Computed change in volume per atom and distance to the site's neighbours across point defects in crystals that contain platinum

The table below lists the change in volume per atom and distance to the site's neighbours of 11 point defects in crystals that contain platinum, all calculated with PET-OMAD-S in UPET.

| crystal | crystal structure | defect | change in volume (%) | mean distance to neighbours (Å) |
|---|---|---|---|---|
| In2Pt | antifluorite | 25% Sn | 6.665 | 2.95 |
| PdPtGe | Pm | Bi-doped, cell of 27 atoms | 2.891 | 2.78 |
| Ti2PtIrSi4 | Pm | 25% Sc | 2.078 | 2.67 |
| Al4CuPt | I422 | Sn-doped, cell of 24 atoms | 2.001 | 3.06 |
| Pd3Pt5 | P2/m | 16.7% In | 1.789 | 2.78 |
| Pt | fcc | Y-doped, cell of 36 atoms | 1.296 | 2.80 |
| NiPd2PtGe4 | Pm | 25% As | 1.252 | 2.54 |
| V3Pt | Pm-3n | Ta-doped, cell of 32 atoms | 1.177 | 2.80 |
| Ni3Pd2Pt3Si4 | Pm | Ge-doped, cell of 24 atoms | 1.049 | 2.46 |
| NiPt4Si5 | P3m1 | Pd-doped, cell of 30 atoms | −0.058 | 2.56 |
| ZrPtSi | Pnma | 12.5% Ir | −0.249 | 2.46 |

Where the change in volume per atom is larger, the distance to the site's neighbours is mostly larger too. Compared with Ta-doped V3Pt, Ti2PtIrSi4 with 25% Sc has the larger change in volume per atom (2.078 % against 1.177 %). Even so, its distance to the site's neighbours is smaller: 2.67 Å against 2.80 Å. Likewise, Bi-doped PdPtGe has a larger change in volume per atom than Sn-doped Al4CuPt (2.891 % versus 2.001 %), while its distance to the site's neighbours is smaller, with 2.78 Å for Bi-doped PdPtGe against 3.06 Å for Sn-doped Al4CuPt.